The table below lists the basal-plane product of resistivity and mean free path and longitudinal speed of sound of 8 crystals with the hcp structure, all calculated with r2SCAN in the unnamed plane-wave code.

```
crystal,basal-plane product of resistivity and mean free path (×10⁻¹⁶ Ω m²),longitudinal speed of sound (km/s)
Zr,16.730,4.809
Lu,15.430,2.951
Sc,15.062,5.551
Ti,12.967,6.401
Re,7.271,5.477
Os,6.520,5.974
Tc,5.621,6.696
Ru,5.150,7.079
```

The largest basal-plane product of resistivity and mean free path belongs to Zr (16.730 ×10⁻¹⁶ Ω m²) and the smallest to Ru (5.150 ×10⁻¹⁶ Ω m²). Crystals with a higher longitudinal speed of sound mostly have a smaller basal-plane product of resistivity and mean free path. With a longitudinal speed of sound of 4.809 km/s, Zr outranks Lu at 2.951 km/s. Its basal-plane product of resistivity and mean free path, however, comes out larger: 16.730 ×10⁻¹⁶ Ω m² for Zr against 15.430 ×10⁻¹⁶ Ω m² for Lu. With a longitudinal speed of sound of 5.551 km/s against 5.477 km/s, Sc and Re look alike, yet their basal-plane products of resistivity and mean free path differ clearly: 15.062 ×10⁻¹⁶ Ω m² for Sc, 7.271 ×10⁻¹⁶ Ω m² for Re.